# Table of crystals of four elements with computed effective electron mass and density

We computed effective electron mass and density with PBEsol in VASP 6.6.1 for 18 crystals of four elements, and the table gives the results.

```
crystal      structure  electron mass (mₑ)  density (g/cm³)
Ba2BiSbO6          R-3                0.37              7.4
Ba2ZrPbO6        Fm-3m                0.37              7.3
MgPb2SeS2         Imm2                0.22              6.7
Si4GePbN8        F-43m                0.20              6.2
Be3Cd4Te6Se         Cm                0.13              5.7
MgZnPbS3          P3m1                0.28              5.6
Sc2AlInN4         Pmma                0.55              5.4
CaCu2SiTe4       I-42m                0.52              5.1
BaLiCuO2         P-4m2                0.47              5.0
Ga2In2SbP3        Fmm2                0.05              4.9
MgCd2HgS4         P3m1                0.11              4.9
Al3Ga3As5N        P31m                0.11              4.7
YSc3Al2N6         C2/m                0.21              4.6
BaGeP2O8          C2/m                0.64              4.2
KTiCuN2          P-4m2                0.45              3.8
Al8Sb4AsP3       I-4m2                0.18              3.6
Mg2Zn3SeS4         R3m                0.18              3.5
NaH3SeO5            Cc                0.67              2.7
```

Sorting the table by density does not bring the effective electron mass into any clear order. Looking at the density, Ba2BiSbO6 sits at the top with 7.4 g/cm³, while NaH3SeO5 is at the bottom with 2.7 g/cm³. The 4 crystals that contain lead have a mean density of 6.5 g/cm³, and the others one of 4.7 g/cm³.